## Calculated ionisation energy, band gap, mean nearest-neighbour distance and energy above the bulk of sheets that contain chlorine

Data: ionisation energy, band gap, mean nearest-neighbour distance and energy above the bulk of 6 sheets that contain chlorine, each value calculated in SIESTA with vdW-DF-cx.

| crystal | form | ionisation energy (eV) | band gap (eV) | mean nearest-neighbour distance (Å) | energy above the bulk (J/m²) |
|---|---|---|---|---|---|
| CrCl3 | 2 layers | 6.432 | 1.7 | 2.337 | 0.334 |
| ZrNCl | single layer | 6.702 | 1.8 | 2.335 | 0.265 |
| ZnCl2 | 5 layers | 7.693 | 3.9 | 2.313 | 0.265 |
| AlCl3 | 2 layers | 7.731 | 5.2 | 2.351 | 0.274 |
| CdCl2 | 2 layers | 7.916 | 3.9 | 2.649 | 0.296 |
| YCl3 | 2 layers | 8.230 | 4.7 | 2.635 | 0.208 |

The band gap and the ionisation energy tend to rise together. Compare AlCl3 with CdCl2: the band gap is 5.2 eV and 3.9 eV, so AlCl3 has the larger band gap. The ionisation energy of AlCl3 (7.731 eV) is nevertheless lower than that of CdCl2 (7.916 eV). The highest ionisation energy belongs to YCl3 (8.230 eV), the lowest ionisation energy to CrCl3 (6.432 eV).